## Selected crystals of space group Pm and their calculated mean nearest-neighbour distance and formation energy

Listed below are 15 crystals of space group Pm together with their mean nearest-neighbour distance and formation energy. These quantities were computed with SevenNet-l3i5, and the calculations were run in SevenNet.

| crystal | mean nearest-neighbour distance (Å) | formation energy (eV/atom) |
|---|---|---|
| Co5Pd3 | 2.50 | 0.02 |
| TiCo3Ru3Mo | 2.55 | -0.15 |
| ZrV3Si2Ge2 | 2.48 | -0.39 |
| NiRuSiGe | 2.40 | -0.45 |
| CoNiPd2Si4 | 2.34 | -0.50 |
| Ni3Pd2PtSi2 | 2.35 | -0.51 |
| NiPt4Mo2Si5 | 2.43 | -0.51 |
| Cd3HgSeS3 | 2.59 | -0.52 |
| HfVNiPt5Si8 | 2.43 | -0.62 |
| Zn7HgS8 | 2.37 | -0.71 |
| V3Al3N8 | 1.82 | -0.89 |
| Si5GeN8 | 1.75 | -0.95 |
| MgZn2CdO4 | 2.02 | -1.61 |
| Sr2TeSeO6 | 1.98 | -1.92 |
| AlGa2InO6 | 1.91 | -2.00 |

In general, the formation energy tends to be higher where the mean nearest-neighbour distance is larger. One deviation concerns Cd3HgSeS3 and NiRuSiGe. The mean nearest-neighbour distance is larger for Cd3HgSeS3, at 2.59 Å against 2.40 Å, but the formation energy of Cd3HgSeS3, -0.52 eV/atom, is lower than that of NiRuSiGe, -0.45 eV/atom. The values of the mean nearest-neighbour distance span the interval between 1.75 Å, found for Si5GeN8, and 2.59 Å, found for Cd3HgSeS3.